We calculated the minimum direct gaps for 18 crystals that contain nitrogen and collected the results in the table below. The method was PBEsol, and the program was SIESTA 5.4.2. The column with the mean atomic mass was taken from the formulas, not from the calculations.

| crystal | mean atomic mass (u) | minimum direct gap (eV) |
|---|---|---|
| Hf2SN2 (Immm) | 83.4 | 1.98 |
| SrTaNO2 (I4/mcm) | 62.9 | 0.77 |
| ZrRuN2 (R-3m) | 55.1 | 0.69 |
| GaInN2 (P-3m1) | 53.1 | 0.90 |
| SiGePbN4 (I2_12_12_1) | 52.0 | 0.62 |
| Sc2AlIn3N6 (P1) | 45.4 | 1.80 |
| Ga4InBN6 (P3m1) | 40.7 | 0.85 |
| AlGa5N6 (Cm) | 38.3 | 2.15 |
| Ga3AlN4 (Cm) | 36.5 | 2.47 |
| AlGa2N3 (Cm) | 34.7 | 2.65 |
| YScAlN3 (P3m1) | 33.8 | 1.39 |
| Sc2GaN3 (P-3m1) | 33.6 | 1.28 |
| Li2SnN2 (P-3m1) | 32.1 | 2.17 |
| CuCSN (P6_3mc) | 30.4 | 2.65 |
| GaAl3N4 (C2/m) | 25.8 | 2.89 |
| Li2SeC2SN2 (Pm) | 22.1 | 4.21 |
| Li16Nb2N8O (R-3) | 15.7 | 3.49 |
| KH2N (I-4) | 13.8 | 1.92 |

The minimum direct gap was largest for Li2SeC2SN2 at 4.21 eV and smallest for SiGePbN4 at 0.62 eV. Next we compared the minimum direct gap with the mean atomic mass. Crystals with a larger minimum direct gap mostly had a lower mean atomic mass, though not in every case. The trend did not hold for every pair. Hf2SN2 had the larger minimum direct gap (1.98 eV against 0.85 eV), yet its mean atomic mass (83.4 u) was higher than that of Ga4InBN6 (40.7 u). We found a further exception when we compared AlGa2N3 with KH2N. The minimum direct gap of AlGa2N3 was larger, at 2.65 eV against 1.92 eV, while its mean atomic mass was higher, at 34.7 u against 13.8 u. We split the table into two groups. The 3 crystals that contain lithium had a mean minimum direct gap of 3.29 eV, and the rest had a mean of 1.67 eV.